## Calculated minimum direct gaps for crystals of three elements

Here we list minimum direct gaps for 12 crystals of three elements. The calculations used LDA and were run in CP2K. The structures used here come from an earlier relaxation with PBE. Note on mean atomic mass: it is derived from the formula alone.

\begin{tabular}{lrr}
\hline
crystal & mean atomic mass (u) & minimum direct gap (eV) \\
\hline
TiSiO4 (P2) & 23.3 & 3.729 \\
Ti2Si3C5 (R3m) & 24.0 & 1.326 \\
Si6SnC7 (R3m) & 26.5 & 2.324 \\
Mg3Zn3P4 (P-43m) & 39.3 & 0.439 \\
ZrSO (P4/nmm) & 46.4 & 0.752 \\
GaHO2 (Pnma) & 25.7 & 3.178 \\
Mg4SnO5 (R-3m) & 29.6 & 1.347 \\
Si2GeN4 (P2\_1/m) & 26.4 & 3.694 \\
MgSn2O3 (P2\_1/m) & 51.6 & 1.159 \\
Mg5ZnO6 (C2/m) & 23.6 & 3.361 \\
Ga3NO3 (R-3m) & 38.7 & 1.560 \\
Si2N2O (Cmc2\_1) & 20.0 & 5.666 \\
\hline
\end{tabular}

Si2N2O has the largest minimum direct gap in the table, 5.666 eV. Mg3Zn3P4 has the smallest minimum direct gap, 0.439 eV. Sorting by mean atomic mass roughly reverses the order by minimum direct gap. Crystals with a higher mean atomic mass mostly have a smaller minimum direct gap. Si6SnC7 is an exception. Its mean atomic mass is higher than that of Ti2Si3C5 (26.5 u against 24.0 u). Yet its minimum direct gap is larger: 2.324 eV against 1.326 eV. For the 3 crystals that contain nitrogen, the minimum direct gap averages 3.640 eV. For the remaining crystals it averages 1.957 eV.